### Shear modulus and elastic constant C44 of crystals that contain tantalum, calculated values

The table below lists the shear modulus and elastic constant C44 of 11 crystals that contain tantalum. I calculated all values with MACE-MPA-0 in MACE 0.3.16.

```
crystal	shear modulus (GPa)	C44 (GPa)
Ta2NbVC4 (P4/mmm)	203.1	162.8
ScHfTaO6 (P4_2nm)	97.1	96.0
TaW (CsCl type)	94.4	75.5
Ta2NbSiC2 (I4mm)	85.8	58.3
LiTa2AgO6 (R3)	64.8	57.7
TaCoRe (P3m1)	58.4	55.8
Ba3Ta2PbO9 (P-3m1)	47.9	42.4
Ta2Ni3Ru2Si8 (R3m)	34.0	37.6
ZrTaNbRu3 (P4mm)	48.3	36.8
TaGaGeC (P3m1)	21.1	21.2
CsTaCl3 (P6_3/mmc)	9.3	11.0
```

- Crystals with a higher elastic constant C44 mostly have a higher shear modulus as well.
- Not every pair follows this. For Ba3Ta2PbO9 the elastic constant C44 is 42.4 GPa and for ZrTaNbRu3 it is 36.8 GPa, so Ba3Ta2PbO9 has the higher elastic constant C44, yet the shear modulus of Ba3Ta2PbO9, 47.9 GPa, is lower than that of ZrTaNbRu3, 48.3 GPa.
- Among these crystals, the shear modulus of Ta2NbVC4 is highest, at 203.1 GPa, while that of CsTaCl3 is lowest, at 9.3 GPa.
- Split into two groups, the table gives a mean shear modulus of 112.4 GPa for the 3 crystals that contain niobium and 53.4 GPa for all others.